**Films that contain indium: mean nearest-neighbour distance and surface energy**

This table holds the mean nearest-neighbour distance and surface energy of 17 films that contain indium. The numbers come from PET-MAD-S 1.6 calculations run in UPET.

| crystal | crystal structure | film | mean nearest-neighbour distance (Å) | surface energy (J/m²) |
|---|---|---|---|---|
| GaInN2(11-20) | R-3m | 9.4 Å | 2.020 | 1.58 |
| InAlN2(11-20) | R3m | 8.3 Å | 1.912 | 1.58 |
| In2O3(10-11) | R-3c | 6.9 Å | 2.097 | 1.11 |
| GaIn4P5(100) | Imm2 | 6.1 Å | 2.461 | 0.78 |
| AlGaIn2As3P(010) | Cm | 10.3 Å | 2.448 | 0.68 |
| AlIn2AsP2(11-20) | P3m1 | 8.3 Å | 2.452 | 0.66 |
| GaIn2As3(100) | I-4m2 | 6.3 Å | 2.552 | 0.64 |
| InP(10-10) | wurtzite | 14.5 Å | 2.522 | 0.64 |
| InAs(110) | zinc blende | 17.5 Å | 2.627 | 0.57 |
| InAg(11-20) | WC type | 9.5 Å | 2.833 | 0.52 |
| AlGa2In2Sb5(11-20) | R3m | 9.0 Å | 2.698 | 0.51 |
| In4Cu(110) | Ccce | 5.4 Å | 2.645 | 0.50 |
| In5Sb3P2(100) | Imm2 | 4.4 Å | 2.595 | 0.44 |
| ZnAlInS4(11-20) | R3m | 7.9 Å | 2.312 | 0.43 |
| InTe(100) | I4/mcm | 8.6 Å | 2.971 | 0.15 |
| InSb2P3(11-20) | P-6m2 | 6.9 Å | 2.494 | 0.13 |
| AlInTe3(0001) | R-3 | 19.5 Å | 2.816 | 0.02 |

The mean nearest-neighbour distance spans from 1.912 Å for InAlN2(11-20) to 2.971 Å for InTe(100). Crystals with a larger mean nearest-neighbour distance tend to have a lower surface energy. Compare GaIn2As3(100) (mean nearest-neighbour distance 2.552 Å, surface energy 0.64 J/m²) with ZnAlInS4(11-20) (mean nearest-neighbour distance 2.312 Å, surface energy 0.43 J/m²). GaIn2As3(100) has the larger mean nearest-neighbour distance, yet the higher surface energy. For GaIn4P5(100) and InSb2P3(11-20), the mean nearest-neighbour distance is close: 2.461 Å versus 2.494 Å. The surface energy is not close: 0.78 J/m² versus 0.13 J/m².